### Comparing densities of states near the Fermi level across crystals that contain strontium

We used VASP with r2SCAN+D4 to calculate the densities of states near the Fermi level of 9 crystals that contain strontium. The table shows what came out. Before these calculations, the crystal structures had been relaxed with r2SCAN. We did not need any calculation for the mean atomic mass, because it comes straight from the formula.

```
crystal             mean atomic mass (u)  DOS within 0.2 eV of the Fermi level (states/eV per atom)
SrHg2Si2 (I4/mmm)                 108.99                                                      0.184
SrIn2Si2 (I4/mmm)                  74.69                                                      0.384
SrAg2Si2 (I4/mmm)                  71.91                                                      0.280
SrCa3 (Cu3Au type)                 51.96                                                      1.226
SrSi2 (I4_1/amd)                   47.93                                                      0.284
SrSi2 (R-3m)                       47.93                                                      0.158
SrAlSi (P-6m2)                     47.56                                                      0.387
SrAl4 (I4/mmm)                     39.11                                                      0.226
SrLi2Si2 (I4/mmm)                  31.53                                                      0.345
```

Comparing the mean atomic mass with the density of states near the Fermi level does not show a clear pattern for these crystals. SrCa3 comes out with the highest density of states near the Fermi level in the table, 1.226 states/eV per atom, while SrSi2 (R-3m) has the lowest, 0.158 states/eV per atom.